## Distance to the site's neighbours and substitution energy for a set of lead-doped crystals

In the table below, 12 lead-doped crystals are listed together with their distance to the site's neighbours and substitution energy, which were calculated with r2SCAN using VASP.

| crystal | crystal structure | defect | mean distance to neighbours (Å) | substitution energy (eV) |
|---|---|---|---|---|
| In | I4/mmm | Pb-doped, cell of 27 atoms | 3.37 | 0.03 |
| Y5Si3 | P6_3/mcm | Pb-doped, cell of 32 atoms | 3.29 | 0.34 |
| GeSn | P3m1 | Pb-doped, cell of 24 atoms | 2.83 | 0.46 |
| CaPd2Ge2 | I4/mmm | Pb-doped, cell of 25 atoms | 2.78 | 0.79 |
| KGa3 | F222 | Pb-doped, cell of 24 atoms | 2.93 | 0.99 |
| GaInCuAgSe4 | I-4 | Pb-doped, cell of 32 atoms | 2.91 | 1.28 |
| Ga2InAs2P | P3m1 | Pb-doped, cell of 24 atoms | 2.69 | 1.64 |
| CoCu2SnS4 | I-42m | Pb-doped, cell of 32 atoms | 2.74 | 1.68 |
| GaAlAs2 | P3m1 | Pb-doped, cell of 48 atoms | 2.72 | 2.30 |
| GaW3 | Pm-3n | Pb-doped, cell of 32 atoms | 2.87 | 3.15 |
| LiIO3 | P6_3 | Pb-doped, cell of 30 atoms | 2.47 | 4.93 |
| BN | zinc blende | Pb-doped, cell of 54 atoms | 2.00 | 16.86 |

Crystals with a higher substitution energy mostly have a smaller distance to the site's neighbours. An exception is found in Pb-doped GaW3 and Pb-doped Ga2InAs2P: Pb-doped GaW3 has the higher substitution energy of the two (3.15 eV against 1.64 eV), yet its distance to the site's neighbours is larger than that of Pb-doped Ga2InAs2P (2.87 Å against 2.69 Å). Another deviation is observed for Pb-doped KGa3 relative to Pb-doped GeSn. The substitution energy of Pb-doped KGa3 is higher (0.99 eV versus 0.46 eV), whereas the distance to the site's neighbours of Pb-doped KGa3, at 2.93 Å, is larger than that of Pb-doped GeSn, at 2.83 Å. Pb-doped BN is found to have the highest substitution energy in the table (16.86 eV), while Pb-doped In has the lowest (0.03 eV). For the defect energies, neutral defects were assumed, and atoms were taken as exchanged with the pure elements.